# Tin-doped crystals that contain fluorine compared by substitution energy and maximum gap near the Fermi level

This entry collects calculated values of the substitution energy and maximum gap near the Fermi level for 7 tin-doped crystals that contain fluorine. All calculations were carried out in VASP at the PBE level.

| crystal | crystal structure | defect | substitution energy (eV) | max. gap near the Fermi level (eV) |
|---|---|---|---|---|
| CdPtF6 | R-3 | Sn-doped, cell of 32 atoms | -5.46 | 2.02 |
| LiBiF6 | R-3 | Sn-doped, cell of 32 atoms | -0.11 | 2.98 |
| InF3 | R-3c | Sn-doped, cell of 32 atoms | 1.05 | 3.30 |
| YF3 | ReO3 type | Sn-doped, cell of 32 atoms | 7.83 | 3.37 |
| AlF3 | Cmcm | Sn-doped, cell of 24 atoms | 6.38 | 3.51 |
| KNbF6 | P4_2/mcm | Sn-doped, cell of 32 atoms | 7.79 | 5.34 |
| LiPF6 | R-3 | Sn-doped, +3% biaxial strain in the (0001) plane, cell of 32 atoms | 4.19 | 6.15 |

For most pairs of crystals in the table, the one with the larger maximum gap near the Fermi level also has the higher substitution energy. An exception is Sn-doped LiPF6 compared with Sn-doped YF3: its maximum gap near the Fermi level is larger, 6.15 eV against 3.37 eV, yet its substitution energy, 4.19 eV, is lower than the 7.83 eV of Sn-doped YF3. The substitution energy ranges from -5.46 eV for Sn-doped CdPtF6 to 7.83 eV for Sn-doped YF3.